# Surface energy, electron affinity, mean nearest-neighbour distance and minimum direct gap of films that contain oxygen

We calculated surface energy, electron affinity, mean nearest-neighbour distance and minimum direct gap for 15 films that contain oxygen. All values come from r2SCAN+rVV10 calculations carried out in the unnamed plane-wave code.

| crystal | crystal structure | film | surface energy (J/m²) | electron affinity (eV) | mean nearest-neighbour distance (Å) | minimum direct gap (eV) |
|---|---|---|---|---|---|---|
| NaBiO3(11-20) | R-3 | 5.6 Å | 0.94 | 5.446 | 2.0787 | 1.454 |
| TaVO5(010) | P2_1/m | 9.3 Å | 0.94 | 5.178 | 1.7779 | 1.489 |
| SiGeO4(110) | I4_1md | 4.3 Å | 1.39 | 5.120 | 1.7313 | 3.962 |
| TiO2(110) | I4_1/amd | 12.0 Å | 1.57 | 4.411 | 1.8664 | 2.648 |
| ZrTiO4(100) | Pmma | 3.9 Å | 0.92 | 4.094 | 1.8953 | 3.573 |
| InCuO2(11-20) | P6_3/mmc | 8.4 Å | 1.24 | 4.047 | 1.8924 | 0.465 |
| YVO4(101) | I4_1/a | 4.6 Å | 0.99 | 3.402 | 1.7863 | 3.994 |
| HfGeO4(101) | I4_1/a | 4.4 Å | 1.53 | 3.232 | 1.7895 | 4.205 |
| MgZnO2(11-20) | R3m | 4.8 Å | 1.51 | 3.221 | 1.8875 | 2.402 |
| LaZnPO(100) | P4/nmm | 12.0 Å | 1.17 | 2.616 | 2.3478 | 1.387 |
| Ca4As2O(100) | I4/mmm | 9.0 Å | 1.05 | 2.242 | 2.5605 | 0.876 |
| Sr3SiO(100) | Pnma | 10.6 Å | 0.76 | 1.752 | 2.6307 | 0.204 |
| Ba3Sc2O6(101) | I4/mmm | 12.1 Å | 0.95 | 1.575 | 2.1917 | 2.827 |
| Ba3Lu2O6(101) | I4/mmm | 12.6 Å | 0.91 | 1.203 | 2.2456 | 2.987 |
| Y2O3(0001) | R-3c | 10.1 Å | 1.77 | 0.896 | 2.1648 | 3.028 |

On the whole, mean nearest-neighbour distance and electron affinity move in opposite directions here: where the mean nearest-neighbour distance is larger, the electron affinity is mostly smaller. A departure from this pattern is seen for NaBiO3(11-20) and YVO4(101). Their mean nearest-neighbour distances are 2.0787 Å and 1.7863 Å, so NaBiO3(11-20) has the larger mean nearest-neighbour distance, but the electron affinities are 5.446 eV and 3.402 eV, so the electron affinity of NaBiO3(11-20) is larger. For TaVO5(010) and HfGeO4(101), the mean nearest-neighbour distance is nearly equal (1.7779 Å against 1.7895 Å), whereas the electron affinity differs markedly (5.178 eV against 3.232 eV).